Numerical experiment: formation energy and density of crystals of two elements

In this experiment 7 crystals of two elements were calculated with PET-OMAD-S in UPET 0.3.1, and their formation energy and density are set out below.

| crystal | formation energy (eV/atom) | density (g/cm³) |
|---|---|---|
| Zr2Ga (I4/mcm) | -0.5043 | 7.08 |
| MoGe2 (I4/mmm) | -0.2435 | 9.02 |
| Al4Cu (Ccce) | 0.0028 | 3.43 |
| Ag2S (Pn-3m) | 0.0372 | 5.42 |
| ZnBi (Pbca) | 0.1334 | 8.69 |
| Si7Pb (R3m) | 0.1792 | 3.81 |
| WC (rock salt) | 0.2204 | 15.82 |

The density and the formation energy show no evident connection here. The highest density belongs to WC (15.82 g/cm³) and the lowest to Al4Cu (3.43 g/cm³).